## Table of maximum zone-centre phonon frequency without LO shift, Young's modulus and formation energy for crystals of space group Imm2 that contain sulfur

This table gives calculated maximum zone-centre phonon frequency without LO shift, Young's modulus and formation energy for 14 crystals of space group Imm2 that contain sulfur. The method is PET-OMAD-S, and the calculations were done in UPET.

| crystal | max. phonon at Γ, no LO shift (cm⁻¹) | Young's modulus (GPa) | formation energy (eV/atom) |
|---|---|---|---|
| Zn7Se6S | 308 | 75.5 | −0.69 |
| Zn3TeSeS | 277 | 69.3 | −0.60 |
| Zn2HgSeS2 | 312 | 67.4 | −0.57 |
| Zn3Hg2SeS4 | 302 | 63.7 | −0.54 |
| ZnCdHgS3 | 295 | 55.6 | −0.53 |
| ZnCd4Se3S2 | 301 | 46.6 | −0.61 |
| MgCd2S3 | 337 | 45.5 | −0.90 |
| Cd2HgS3 | 288 | 44.1 | −0.48 |
| Cd5TeSe2S2 | 272 | 42.5 | −0.54 |
| MgCd4Se4S | 324 | 41.2 | −0.72 |
| Cd2HgSeS2 | 277 | 41.1 | −0.47 |
| Cd3TeSeS | 247 | 40.6 | −0.50 |
| Hg3SeS2 | 271 | 39.4 | −0.19 |
| Hg3TeSeS | 218 | 31.8 | −0.16 |

Hg3TeSeS has the highest formation energy in the table, −0.16 eV/atom. The lowest formation energy belongs to MgCd2S3, at −0.90 eV/atom. In most pairs of crystals, the one with the higher maximum zone-centre phonon frequency without LO shift has the lower formation energy. Not every crystal fits. Cd2HgS3 has the higher maximum zone-centre phonon frequency without LO shift (288 cm⁻¹, against 272 cm⁻¹ for Cd5TeSe2S2) but the higher formation energy (−0.48 eV/atom, against −0.54 eV/atom). Zn3Hg2SeS4 and Zn3TeSeS also go against the tendency. Zn3Hg2SeS4 has the higher maximum zone-centre phonon frequency without LO shift (302 cm⁻¹ against 277 cm⁻¹), yet its formation energy is higher than that of Zn3TeSeS: −0.54 eV/atom against −0.60 eV/atom. Of the crystals listed, 7 contain mercury. Their mean formation energy is −0.42 eV/atom, while the remaining crystals average −0.65 eV/atom.